# Table of elastic constant C44 and elastic constant C11 for crystals of three elements

The table lists the elastic constant C44 and elastic constant C11 of 11 crystals of three elements, as calculated with MACE-MPA-0+D3(BJ) in MACE 0.3.16.

| crystal | C44 (GPa) | C11 (GPa) |
|---|---|---|
| SnSiO4 (I4_1md) | 107.81 | 420 |
| NaSbO3 (P4/mbm) | 96.19 | 232 |
| BaSnO3 (cubic perovskite) | 84.14 | 264 |
| YAlO3 (R-3) | 75.91 | 297 |
| B6As5N (P31m) | 69.45 | 265 |
| ZnGeN2 (R3m) | 61.61 | 284 |
| LiNbO3 (R3c) | 42.75 | 186 |
| ZnH2O2 (P-3m1) | 32.46 | 141 |
| AlGaSe3 (R32) | 19.59 | 119 |
| ZnPb3O4 (I4mm) | 14.61 | 142 |
| SiSn4Se10 (P-3m1) | 7.77 | 95 |

SnSiO4 has the highest elastic constant C44 of the table, 107.81 GPa, and SiSn4Se10 the lowest, 7.77 GPa. Crystals with a higher elastic constant C44 tend to have a higher elastic constant C11 as well. This does not hold for NaSbO3 and ZnGeN2. The elastic constant C44 of NaSbO3 is higher, 96.19 GPa against 61.61 GPa, while its elastic constant C11 is lower, 232 GPa against 284 GPa.